**Computed maximum zone-centre phonon frequency without LO shift, lattice parameter a and refractive index for crystals of space group P6_3 that contain oxygen**

I computed the maximum zone-centre phonon frequency without LO shift, lattice parameter a and refractive index of 8 crystals of space group P6_3 that contain oxygen at the PBEsol level with VASP, and the table below summarizes the values.

```
crystal  max. phonon at Γ, no LO shift (cm⁻¹)  a (Å)  long-wavelength refractive index
LiIO3                                  777.08  5.404                               2.0
LaH3O3                                3605.19  6.436                               1.9
LuH3O3                                3605.26  6.148                               1.9
YH3O3                                 3600.00  6.192                               1.9
KGaSnO4                                884.71  5.485                               1.8
KGaGeO4                                939.54  5.273                               1.7
KGaSiO4                               1078.88  5.183                               1.6
KAlSiO4                               1100.31  5.158                               1.6
```

Looking at the refractive indices and lattice parameters a together, a higher refractive index is mostly accompanied by a larger lattice parameter a. For LiIO3 and LaH3O3, the trend is reversed: LiIO3 has the higher refractive index of the two (2.0 and 1.9), but the lattice parameter a of LiIO3 (5.404 Å) is smaller than that of LaH3O3 (6.436 Å). For the series KGaSiO4 1.6, KGaGeO4 1.7, KGaSnO4 1.8, in which a single element moves down its group, I find a refractive index that increases at each step.